## Computed effective electron mass and minimum direct gap: sheets that contain indium

This table holds calculated effective electron mass and minimum direct gap of 8 sheets that contain indium. Method: rVV10, program: unnamed code.

| crystal | form | electron mass (mₑ) | minimum direct gap (eV) |
|---|---|---|---|
| InGeTe3 | 2 layers | 0.071 | 0.5 |
| ScInTe3 | 2 layers | 0.285 | 0.6 |
| HfIn2Se3 | single layer | 0.491 | 0.6 |
| GaInS2 | 4 layers | 0.212 | 0.6 |
| InS | 4 layers | 0.181 | 0.7 |
| In2SeS | 2 layers | 0.172 | 0.9 |
| InSbS | 4 layers | 0.176 | 1.1 |
| In2SiS3 | single layer | 0.761 | 2.3 |

Of all crystals here, In2SiS3 has the largest minimum direct gap and InGeTe3 the smallest. No clear trend links the effective electron mass to the minimum direct gap in these crystals. Mean minimum direct gap: 1.1 eV for the 5 crystals that contain sulfur, 0.6 eV for the rest.